### Calculated formation energy and volume per atom of crystals that contain titanium

Here we collect calculated values of the formation energy and volume per atom for 9 crystals that contain titanium. Every value comes from WC calculations run in SIESTA.

| crystal | structure | formation energy (eV/atom) | volume per atom (Å³) |
|---|---|---|---|
| Ti3Al | P6_3/mmc | -0.295 | 16.2 |
| ZrTi2TaSi4 | Pmmm | -0.499 | 15.5 |
| TiNbMoSi6 | P2 | -0.607 | 13.9 |
| TiZn2GeO6 | R3 | -2.178 | 10.0 |
| La3TiBi2O9 | Cmmm | -2.245 | 15.3 |
| TiO2 | P3_221 | -3.079 | 19.6 |
| Sr2TiNbO6 | P4/mmm | -3.228 | 12.5 |
| Sc3TiO6 | P-62m | -3.297 | 13.9 |
| Y3TiO6 | P-62m | -3.303 | 16.9 |

Knowing the volume per atom of a crystal here tells us little about its formation energy.